The table lists the mean nearest-neighbour distance and density of 7 crystals of space group R3m. All values were calculated with SevenNet-l3i5+D3(BJ) in SevenNet.

```
crystal    mean nearest-neighbour distance (Å)  density (g/cm³)
NaYI2F2                                 2.5588              4.4
KNbSe3                                  2.6661              4.5
Zn3AlGaO6                               1.9454              5.3
KYI2F2                                  2.6341              4.3
Mo4Se7S                                 2.4943              6.9
LiYI2F2                                 2.5031              4.4
GaInAsP                                 2.4320              5.0
```

The mean nearest-neighbour distance and the density tend to move in opposite directions. A larger mean nearest-neighbour distance mostly goes with a lower density. KNbSe3 is an exception. Its mean nearest-neighbour distance is larger than that of NaYI2F2 (2.6661 Å against 2.5588 Å). But its density is higher: 4.5 g/cm³ against 4.4 g/cm³.